Crystals that contain scandium: bulk modulus, Young's modulus and mean nearest-neighbour distance

Calculations with SevenNet-l3i5 in SevenNet give the bulk modulus, Young's modulus and mean nearest-neighbour distance for the 17 crystals that contain scandium in the table below.

| crystal | bulk modulus (GPa) | Young's modulus (GPa) | mean nearest-neighbour distance (Å) |
|---|---|---|---|
| Sc2AlN3 (I4/mmm) | 214.6 | 338.4 | 2.093 |
| ScAl3O6 (R-3) | 175.8 | 265.2 | 1.898 |
| YSc2AlN4 (P2/m) | 197.1 | 258.8 | 2.234 |
| Sc4Al3GaO12 (R3) | 192.8 | 234.3 | 1.971 |
| Sc4AlGa3In2N10 (Cm) | 195.7 | 212.9 | 2.192 |
| Sc2Sn2O7 (Fd-3m) | 168.8 | 210.5 | 2.101 |
| ScTaO4 (P-1) | 169.3 | 208.3 | 1.993 |
| ScIn3Si4O14 (C2) | 151.8 | 163.9 | 1.731 |
| ScAlGa2In2N6 (Cm) | 147.9 | 161.2 | 1.991 |
| Sc3Zn2GaO8 (Cm) | 153.1 | 155.1 | 1.999 |
| ScTaGe4 (F222) | 113.0 | 144.4 | 2.734 |
| ScZn4InO7 (P6_3/mmc) | 135.6 | 126.1 | 2.010 |
| ScTaPb2O6 (Amm2) | 100.3 | 109.1 | 2.060 |
| YScAl4 (Pmma) | 81.1 | 98.8 | 2.866 |
| ScAlP2 (P4/mmm) | 96.6 | 88.4 | 2.588 |
| ScIn3 (Cu3Au type) | 58.4 | 37.6 | 3.208 |
| ScGaP2O8 (P-4) | 18.6 | 33.8 | 1.605 |

The Young's modulus ranges from 33.8 GPa for ScGaP2O8 up to 338.4 GPa for Sc2AlN3. If we compare two crystals, the one with the higher Young's modulus will in most cases also have the higher bulk modulus. ScAl3O6 and Sc4AlGa3In2N10 go against this. Although ScAl3O6 has the higher Young's modulus of the two (265.2 GPa and 212.9 GPa), its bulk modulus of 175.8 GPa is lower than the 195.7 GPa of Sc4AlGa3In2N10. Averaged over the 4 crystals that contain nitrogen, the Young's modulus is 242.8 GPa, compared with 144.3 GPa for the remaining crystals.